**Crystals of space group R-3c that contain selenium: lattice parameter a and density**

The table below lists the lattice parameter a and density of 7 crystals of space group R-3c that contain selenium, as calculated with MACE-MPA-0 in MACE. The column giving the mean atomic mass follows from the formula and therefore carries no computational uncertainty.

```
crystal  mean atomic mass (u)   a (Å)  density (g/cm³)
LiNbSe3                    67  6.8069            4.796
ZnSe3C                     63  6.0919            4.829
AlGaSe3                    67  6.5819            4.887
CdSeO3                     48  5.6526            5.215
AlInSe3                    76  6.7930            5.357
LuScSe3                    91  7.2056            5.594
Lu2Se3                    117  6.9948            7.135
```

At the upper end of the lattice parameter a values stands LuScSe3, with 7.2056 Å. At the lower end stands CdSeO3, with 5.6526 Å. Taken as a whole, the data suggest that a higher mean atomic mass is usually accompanied by a larger lattice parameter a. AlInSe3 and LiNbSe3 illustrate that the relation is not strict: AlInSe3 has the higher mean atomic mass of the two (76 u against 67 u), yet the smaller lattice parameter a (6.7930 Å against 6.8069 Å).